**Calculated formation energy and elastic constant C11 of crystals that contain molybdenum**

Listed are 11 crystals that contain molybdenum with their formation energy and elastic constant C11, all computed at the r2SCAN+rVV10 level in VASP 6.6.1.

```
crystal   structure  formation energy (eV/atom)  C11 (GPa)
W3MoTe8       P-6m2                     -0.1357        135
WMoTe4        P-6m2                     -0.1880        133
MoTe2      P6_3/mmc                     -0.3011        129
WMoTe2S2      P-6m2                     -0.4831        165
MoTeS           R3m                     -0.6191        175
W3MoSe8       P-6m2                     -0.6428        197
MoSe2      P6_3/mmc                     -0.7514        185
MoSeS         P-3m1                     -0.8946        203
W3MoS8        P-6m2                     -0.9976        250
W3MoO8        P-6m2                     -2.0865        552
WMoO4         P-6m2                     -2.0915        539
```

The formation energy mostly falls as the elastic constant C11 rises, being lower in crystals whose elastic constant C11 is higher. The tendency fails for W3MoTe8 compared with MoTe2: elastic constant C11 135 GPa against 129 GPa, yet formation energy -0.1357 eV/atom against -0.3011 eV/atom, so its formation energy is higher despite its higher elastic constant C11. The elastic constant C11 falls at every step down the group: W3MoO8 552 GPa, W3MoS8 250 GPa, W3MoSe8 197 GPa, W3MoTe8 135 GPa.